Listed below are the effective electron mass, effective hole mass and maximum zone-centre phonon frequency without LO shift of 9 crystals of four elements, as calculated with r2SCAN in VASP.

```json
[
  {"crystal": "AlTlAsP (R3m)", "electron mass (mₑ)": 0.047, "hole mass (mₑ)": 0.1, "max. phonon at Γ, no LO shift (cm⁻¹)": 414.0},
  {"crystal": "Ga2InAsP2 (I-4m2)", "electron mass (mₑ)": 0.090, "hole mass (mₑ)": 0.2, "max. phonon at Γ, no LO shift (cm⁻¹)": 355.9},
  {"crystal": "MgPb2TeSe2 (P-3m1)", "electron mass (mₑ)": 0.242, "hole mass (mₑ)": 0.2, "max. phonon at Γ, no LO shift (cm⁻¹)": 214.3},
  {"crystal": "B4SbAsP2 (Pmm2)", "electron mass (mₑ)": 0.300, "hole mass (mₑ)": 0.3, "max. phonon at Γ, no LO shift (cm⁻¹)": 740.6},
  {"crystal": "AlB2PN2 (P3m1)", "electron mass (mₑ)": 0.397, "hole mass (mₑ)": 0.4, "max. phonon at Γ, no LO shift (cm⁻¹)": 982.6},
  {"crystal": "ScAlIn2N4 (P2/m)", "electron mass (mₑ)": 0.180, "hole mass (mₑ)": 0.5, "max. phonon at Γ, no LO shift (cm⁻¹)": 658.6},
  {"crystal": "Sc2Ga3InN6 (P-3m1)", "electron mass (mₑ)": 0.391, "hole mass (mₑ)": 0.7, "max. phonon at Γ, no LO shift (cm⁻¹)": 680.8},
  {"crystal": "InSb2BrO4 (P4/mmm)", "electron mass (mₑ)": 0.258, "hole mass (mₑ)": 0.8, "max. phonon at Γ, no LO shift (cm⁻¹)": 569.4},
  {"crystal": "BaHf2PbO6 (Amm2)", "electron mass (mₑ)": 0.908, "hole mass (mₑ)": 1.6, "max. phonon at Γ, no LO shift (cm⁻¹)": 746.4}
]
```

Of all entries, AlB2PN2 has the highest maximum zone-centre phonon frequency without LO shift (982.6 cm⁻¹) and MgPb2TeSe2 the lowest (214.3 cm⁻¹). Crystals with a higher maximum zone-centre phonon frequency without LO shift mostly have a larger effective electron mass as well, though the rule does not hold for every pair. Against this tendency, AlTlAsP has a higher maximum zone-centre phonon frequency without LO shift than MgPb2TeSe2 (414.0 cm⁻¹ against 214.3 cm⁻¹) but a smaller effective electron mass (0.047 mₑ against 0.242 mₑ).